The table lists density, lattice parameter a and maximum atomic spin moment for 11 crystals of space group Im-3. All values were calculated with PBE in VASP.

\begin{tabular}{lrrr}
\hline
crystal & density (g/cm³) & a (Å) & max. spin moment of an atom (μB) \\
\hline
CaV4Mn3O12 & 4.858 & 7.433 & 3.95 \\
CaTi4Cu3O12 & 4.912 & 7.460 & 0.56 \\
SrV4Mn3O12 & 5.170 & 7.467 & 3.95 \\
CaV4Cu3O12 & 5.289 & 7.327 & 0.39 \\
CaMn4Cu3O12 & 5.596 & 7.251 & 2.53 \\
V4Mn3PbO12 & 6.075 & 7.487 & 3.92 \\
CaCu3Sn4O12 & 6.346 & 7.774 & 0.58 \\
NaFe4Sb12 & 7.273 & 9.204 & 0.83 \\
BaFe4Sb12 & 7.649 & 9.248 & 0.58 \\
CaCu3Os4O12 & 9.177 & 7.538 & 0.55 \\
EuOs4Sb12 & 9.411 & 9.427 & 6.55 \\
\hline
\end{tabular}

The density and the lattice parameter a tend to increase together in this table. The tendency does not hold for CaMn4Cu3O12 and CaTi4Cu3O12. Here CaMn4Cu3O12 has the higher density, 5.596 g/cm³ against 4.912 g/cm³, but a smaller lattice parameter a, 7.251 Å against 7.460 Å. EuOs4Sb12 and CaV4Mn3O12 mark the two ends of the density range. The value is 9.411 g/cm³ for EuOs4Sb12 and 4.858 g/cm³ for CaV4Mn3O12.